This table holds calculated elastic constant C12 and elastic constant C44 for 12 crystals of three elements. The method is PET-OMat-S, and the program is UPET.

```json
[
  {"crystal": "NaBiTe2 (P3m1)", "C12 (GPa)": 24, "C44 (GPa)": 6.23},
  {"crystal": "Hg3TeS2 (P3m1)", "C12 (GPa)": 29, "C44 (GPa)": 9.91},
  {"crystal": "LaTlSe2 (R-3m)", "C12 (GPa)": 20, "C44 (GPa)": 20.37},
  {"crystal": "LaMg2Co9 (R-3m)", "C12 (GPa)": 93, "C44 (GPa)": 42.87},
  {"crystal": "AlBSb2 (P-4m2)", "C12 (GPa)": 34, "C44 (GPa)": 48.40},
  {"crystal": "Al6Pt3Rh (P3m1)", "C12 (GPa)": 109, "C44 (GPa)": 72.78},
  {"crystal": "TaMnAl10 (P312)", "C12 (GPa)": 52, "C44 (GPa)": 82.45},
  {"crystal": "VNiSi4 (R-3m)", "C12 (GPa)": 116, "C44 (GPa)": 94.88},
  {"crystal": "CrMoC (I-4m2)", "C12 (GPa)": 102, "C44 (GPa)": 116.58},
  {"crystal": "CoNi6Pd (P4/mmm)", "C12 (GPa)": 159, "C44 (GPa)": 118.51},
  {"crystal": "Mn9Ni2Pt (P4/mmm)", "C12 (GPa)": 111, "C44 (GPa)": 129.97},
  {"crystal": "Ga3InN4 (P4/mmm)", "C12 (GPa)": 42, "C44 (GPa)": 137.16}
]
```

By and large, the crystals with the higher elastic constant C44 are also those with the higher elastic constant C12. Compare Ga3InN4 with Al6Pt3Rh. With 137.16 GPa, Ga3InN4 has the higher elastic constant C44 (against 72.78 GPa), yet its elastic constant C12 of 42 GPa is lower than the 109 GPa of Al6Pt3Rh.